### Table of band gap and mean nearest-neighbour distance for sheets that contain tellurium

All values in the following table come from PW91 calculations in GPAW and give the band gap and mean nearest-neighbour distance of 13 sheets that contain tellurium.

| crystal | band gap (eV) | mean nearest-neighbour distance (Å) |
|---|---|---|
| NbTeO | 0.000 | 2.3470 |
| Ga2TeS | 1.484 | 2.4581 |
| Ga4Te3S | 1.158 | 2.5293 |
| V2Te3S | 0.000 | 2.5309 |
| W2Te3S | 1.134 | 2.5772 |
| GaTe | 1.428 | 2.5845 |
| Ti2Te3S | 0.000 | 2.6072 |
| WTeSe | 1.335 | 2.6175 |
| TiTeSe | 0.171 | 2.6467 |
| PtTe2 | 0.721 | 2.7025 |
| ScAsTeSe2 | 0.302 | 2.7498 |
| ZrTeSe | 0.409 | 2.7811 |
| HfTe2 | 0.000 | 2.8956 |

Splitting the table helps here: the 3 crystals that contain gallium reach a mean band gap of 1.357 eV, and the remaining ones 0.407 eV. In this table the band gap and the mean nearest-neighbour distance show no clear relation to each other.